For 12 crystals that contain manganese, the table gives the degree of spin polarisation near the Fermi level and maximum atomic spin moment. The calculations used PBEsol as implemented in VASP. Unlike the other columns, the mean atomic mass comes from the formula, not from the calculations.

| crystal | degree of spin polarisation (%) | mean atomic mass (u) | max. spin moment of an atom (μB) |
|---|---|---|---|
| VMnCS (P3m1) | 13.6 | 37.49 | 2.1 |
| MnAl2Cu (P4/mmm) | 16.4 | 43.11 | 2.1 |
| Mn3GaC (Pm-3m) | 38.3 | 49.31 | 1.3 |
| MnFe4Co (Pm) | 21.1 | 56.21 | 2.4 |
| MnFeCo2 (P4/mmm) | 43.9 | 57.16 | 2.9 |
| MnBiO3 (P4mm) | 27.6 | 62.38 | 3.5 |
| MnZn3 (Cmmm) | 44.2 | 62.77 | 2.8 |
| MnCo2Ni4Pd (P-4m2) | 39.3 | 64.25 | 2.9 |
| Mn3Sn (I4/mmm) | 66.0 | 70.88 | 3.1 |
| MnNi6Pt (Pmm2) | 54.6 | 75.27 | 3.3 |
| Mn3Cu3BiSb2 (P3m1) | 29.9 | 89.77 | 3.9 |
| MnGaCu2Te4 (I-4) | 99.0 | 95.27 | 3.8 |

The degree of spin polarisation near the Fermi level tends to be higher in crystals whose mean atomic mass is higher. Compare Mn3Cu3BiSb2 and MnZn3. The mean atomic mass is 89.77 u for Mn3Cu3BiSb2 and 62.77 u for MnZn3. The degree of spin polarisation near the Fermi level of Mn3Cu3BiSb2, 29.9 %, is nevertheless lower than that of MnZn3, 44.2 %. The degree of spin polarisation near the Fermi level ranges from 13.6 % for VMnCS to 99.0 % for MnGaCu2Te4.